### Volume per atom and band gap across a set of crystals that contain caesium

For 13 crystals that contain caesium, the table gives the volume per atom and band gap obtained from r2SCAN calculations in VASP. The column of mean atomic mass needs no calculation, since it follows from the formula. These results do not show whether each crystal can be made. Some are known only on paper.

| crystal | volume per atom (Å³) | band gap (eV) | mean atomic mass (u) |
|---|---|---|---|
| CsCo2As2 (I4/mmm) | 21.54 | 0.000 | 80.12 |
| CsRbAg2F6 (I422) | 16.99 | 0.000 | 54.81 |
| CsTlCl3 (cubic perovskite) | 33.46 | 0.000 | 88.73 |
| Cs3K (Fm-3m) | 107.80 | 0.000 | 109.46 |
| CsSnI2Cl (P4/mmm) | 43.64 | 0.473 | 108.17 |
| CsCd4As3 (P4/mmm) | 28.10 | 0.631 | 100.91 |
| Cs2CdPbBr5Cl (Pmmm) | 37.38 | 1.159 | 102.04 |
| CsBe4P3 (P4/mmm) | 17.13 | 1.194 | 32.74 |
| CsLaNb2O7 (P4/mmm) | 15.71 | 2.055 | 51.78 |
| Cs2NiF6 (Fm-3m) | 19.42 | 2.363 | 48.72 |
| CsH (CsCl type) | 27.85 | 3.151 | 66.96 |
| CsAsF6 (R-3) | 16.67 | 6.578 | 40.23 |
| Cs2NaAlF6 (Fm-3m) | 15.82 | 8.050 | 42.98 |

Averaged over the 4 crystals that contain fluorine, the band gap comes to 4.248 eV. For the others the mean is 0.963 eV. Crystals with a higher mean atomic mass mostly have a smaller band gap. The tendency does not hold for Cs2CdPbBr5Cl and CsRbAg2F6. Of the two, Cs2CdPbBr5Cl has the higher mean atomic mass (102.04 u against 54.81 u), while its band gap is larger: 1.159 eV against 0.000 eV.